Summary of ionisation energy, electron affinity and minimum direct gap for films with (11-20) faces

The following table summarises ionisation energy, electron affinity and minimum direct gap for 14 films with (11-20) faces. The values were computed in GPAW 26.7.0 at the HSE06@PBE level. The crystal structures had been relaxed beforehand with PBE.

| crystal | crystal structure | film | ionisation energy (eV) | electron affinity (eV) | minimum direct gap (eV) |
|---|---|---|---|---|---|
| BaCaF4(11-20) | R-3m | 6.3 Å | 8.0 | 0.8 | 7.2 |
| YAlO3(11-20) | R-3c | 8.0 Å | 7.7 | 2.1 | 5.5 |
| AlBiO3(11-20) | R3c | 8.1 Å | 6.2 | 2.2 | 4.1 |
| ZnTe(11-20) | wurtzite | 4.4 Å | 6.2 | 2.7 | 3.5 |
| Al2GaP3(11-20) | P3m1 | 3.9 Å | 6.4 | 3.4 | 3.0 |
| GaAl3N4(11-20) | P3m1 | 4.7 Å | 6.3 | 3.3 | 2.9 |
| AlAgO2(11-20) | R-3m | 5.8 Å | 6.4 | 3.7 | 2.8 |
| Al2InP3(11-20) | P3m1 | 8.0 Å | 6.0 | 3.9 | 2.3 |
| ZnCd2Te3(11-20) | P3m1 | 6.8 Å | 5.8 | 3.6 | 2.2 |
| Cd2TeSe(11-20) | R3m | 6.8 Å | 5.9 | 3.9 | 2.1 |
| AlGaSbP(11-20) | – | 8 Å, Sb at the surface | 5.4 | 3.6 | 1.7 |
| K2Pb2SbP(11-20) | P3m1 | 4.4 Å | 3.9 | 2.6 | 1.4 |
| Ga3AsP2(11-20) | P3m1 | 5.9 Å | 5.7 | 4.6 | 1.4 |
| SrMg2Bi2(11-20) | P-3m1 | 9.7 Å | 4.3 | 3.2 | 1.2 |

The highest ionisation energy in the table is found for BaCaF4(11-20) (8.0 eV), the lowest for K2Pb2SbP(11-20) (3.9 eV). A general tendency is seen: as the ionisation energy becomes higher, the minimum direct gap mostly becomes larger too. The tendency does not hold for AlAgO2(11-20) compared with AlBiO3(11-20). With ionisation energy values of 6.4 eV and 6.2 eV, their minimum direct gaps are 2.8 eV and 4.1 eV, so the minimum direct gap of AlAgO2(11-20) is smaller.